Take 11 crystals of space group C2/m. Their formation energy, mean nearest-neighbour distance and density, as listed below, were obtained from r2SCAN calculations in the unnamed plane-wave code.

| crystal | formation energy (eV/atom) | mean nearest-neighbour distance (Å) | density (g/cm³) |
|---|---|---|---|
| TiTaAl2 | -0.376 | 2.81 | 7.2 |
| TaAg5 | 0.233 | 2.80 | 11.6 |
| NbW4Mo | -0.053 | 2.75 | 15.8 |
| CsAg3S2 | -0.526 | 2.69 | 5.9 |
| TiMo2SnSe8 | -0.614 | 2.56 | 5.8 |
| NiCu5 | 0.016 | 2.50 | 9.3 |
| Ni2Cu5 | 0.032 | 2.48 | 9.3 |
| Bi4AsIO4 | -0.914 | 2.42 | 9.0 |
| YSc5N6 | -2.122 | 2.23 | 4.6 |
| Y2Sc3AlN6 | -1.849 | 2.21 | 4.9 |
| ZrHfO4 | -3.734 | 2.06 | 6.5 |

The formation energy and the mean nearest-neighbour distance tend to move together. A higher formation energy usually comes with a larger mean nearest-neighbour distance. There can be exceptions. Ni2Cu5 and TiTaAl2 break the pattern. The formation energy of Ni2Cu5 is higher: 0.032 eV/atom against -0.376 eV/atom. But its mean nearest-neighbour distance is smaller: 2.48 Å against 2.81 Å.

NiCu5 and CsAg3S2 are another case. Compare the formation energy first: 0.016 eV/atom for NiCu5 and -0.526 eV/atom for CsAg3S2. So NiCu5 has the higher formation energy. Now the mean nearest-neighbour distance: 2.50 Å for NiCu5 and 2.69 Å for CsAg3S2. So the mean nearest-neighbour distance of NiCu5 is smaller, which goes against the tendency. In the table, TiTaAl2 has the largest mean nearest-neighbour distance. That value is 2.81 Å. At the other end sits ZrHfO4, with 2.06 Å.